# A table of band gaps for crystals of three elements

The 16 crystals of three elements in the table were treated with PBE+D3(BJ) in Quantum ESPRESSO 7.5, and their band gaps are given as calculated. Geometries come from a separate, earlier relaxation with LDA. The column of mean atomic mass is fixed by the composition and does not depend on the calculations.

| crystal | mean atomic mass (u) | band gap (eV) |
|---|---|---|
| CsSbF6 (R-3) | 46.08 | 5.4 |
| Si3SnO8 (Cmmm) | 27.58 | 3.8 |
| Mg2ZnO3 (P-3m1) | 27.00 | 3.4 |
| Si3Ge3N8 (C2) | 29.59 | 3.2 |
| CsBiF6 (R-3) | 56.98 | 3.1 |
| CsPbBr3 (Pnma) | 115.96 | 2.8 |
| CsPbI3 (Pnma) | 144.16 | 2.4 |
| Ga4InP5 (R3m) | 54.86 | 1.2 |
| GaInS3 (Cm) | 56.14 | 1.1 |
| In2CdTe4 (I-4) | 121.78 | 0.9 |
| In2HgTe4 (I-4) | 134.38 | 0.6 |
| GaInSe3 (Cm) | 84.29 | 0.4 |
| CuAg5Sn6 (P-3m1) | 109.60 | 0.0 |
| SrLaGe4 (P6/mmm) | 86.17 | 0.0 |
| GePb5C4 (R3m) | 115.67 | 0.0 |
| CuAu5Sn6 (P-3m1) | 146.72 | 0.0 |

The band gap broadly decreases as the mean atomic mass increases across the table. The trend does not hold for CsPbI3 relative to SrLaGe4. The mean atomic mass is higher for CsPbI3 (144.16 u) than for SrLaGe4 (86.17 u), while the band gap is larger for CsPbI3 (2.4 eV) than for SrLaGe4 (0.0 eV). A mean band gap of 3.4 eV is found for the 4 crystals that contain caesium, compared with 1.2 eV for all others. Although the mean atomic mass is almost equal for the two crystals (115.96 u for CsPbBr3, 115.67 u for GePb5C4), they differ clearly in band gap (2.8 eV against 0.0 eV).